Computed densities of states near the Fermi level of crystals that contain silicon

Values of densities of states near the Fermi level were calculated for 16 crystals that contain silicon using rVV10 in VASP 6.6.1 and are tabulated here. Geometries come from a prior relaxation with PBE. Unlike the other columns, the mean atomic mass follows from the formula alone.

```
crystal     structure  DOS within 0.2 eV of the Fermi level (states/eV per atom)  mean atomic mass (u)
PtSi             Pnma                                                       0.24                   112
HfSi             Pnma                                                       0.22                   103
Co3W3Si2Ge      P-62m                                                       0.97                    95
Pt2Si3       P6_3/mmc                                                       0.32                    95
HfSi2            Fddd                                                       0.30                    78
PdSi             Pnma                                                       0.29                    67
Zr2TiWSi4          Pm                                                       0.58                    66
Zr2HfTiSi4         Pm                                                       0.28                    65
Zr2TiNbSi4         Pm                                                       0.45                    54
ScZr3Si4         Imm2                                                       0.44                    54
ZrTiSi2        P2_1/m                                                       0.31                    49
TiMoSi4          F222                                                       0.36                    43
CoSi2        fluorite                                                       0.35                    38
MoSiC2         P6_3mc                                                       0.44                    37
NbSiC2         P6_3mc                                                       0.43                    36
TiSi2            Cmcm                                                       0.27                    35
```

The data give no clear connection between mean atomic mass and density of states near the Fermi level. The largest and smallest values of density of states near the Fermi level are found for Co3W3Si2Ge (0.97 states/eV per atom) and HfSi (0.22 states/eV per atom) respectively. Calculations of this kind do not show whether all of these crystals can be made. Some of them exist only on paper.